Crystals that contain scandium and their calculated formation energy and band gap

The following table gives formation energy and band gap for 16 crystals that contain scandium. The values were obtained from PBEsol calculations performed with VASP.

| crystal | formation energy (eV/atom) | band gap (eV) |
|---|---|---|
| YScF6 (Fm-3m) | -4.0472 | 6.8 |
| La2ScInO6 (R3) | -3.1032 | 4.1 |
| Ba2Sc2MnO6 (I4/mmm) | -2.6051 | 0.0 |
| Sc2SnPbO6 (R-3) | -2.4624 | 3.1 |
| Ba4Y2ScGaSe10 (Cm) | -1.7955 | 1.0 |
| CsScBr3 (cubic perovskite) | -1.7743 | 0.0 |
| Sc3AlN4 (Imm2) | -1.7418 | 0.8 |
| ScIn3Cu4O8 (P2/m) | -1.4886 | 0.6 |
| ScTaBO (P-6m2) | -1.2723 | 0.0 |
| Sc2AlAs3 (P-6m2) | -0.8839 | 0.0 |
| Sc2Hf4FeSb2 (Amm2) | -0.4710 | 0.0 |
| Sc2Sb2Te4SeS (Imm2) | -0.4602 | 0.0 |
| LaScIn6 (P4/mmm) | -0.4468 | 0.0 |
| LiScAl6 (Fm-3m) | -0.2810 | 0.0 |
| ScTaIn2 (Cmmm) | -0.1385 | 0.0 |
| Sc2TiNbAg4 (Pmm2) | 0.0131 | 0.0 |

The formation energy ranges from -4.0472 eV/atom for YScF6 to 0.0131 eV/atom for Sc2TiNbAg4. A higher formation energy is, for the most part, accompanied by a smaller band gap. ScIn3Cu4O8 and Ba2Sc2MnO6 run against this tendency. The formation energy of ScIn3Cu4O8 is higher (-1.4886 eV/atom against -2.6051 eV/atom), yet its band gap is larger (0.6 eV against 0.0 eV). A mean formation energy of -2.1863 eV/atom is found for the 5 entries that contain oxygen, as against -1.0934 eV/atom for the others. It should be borne in mind that such calculations do not show whether every crystal listed can be synthesised. Some are known only as computed structures.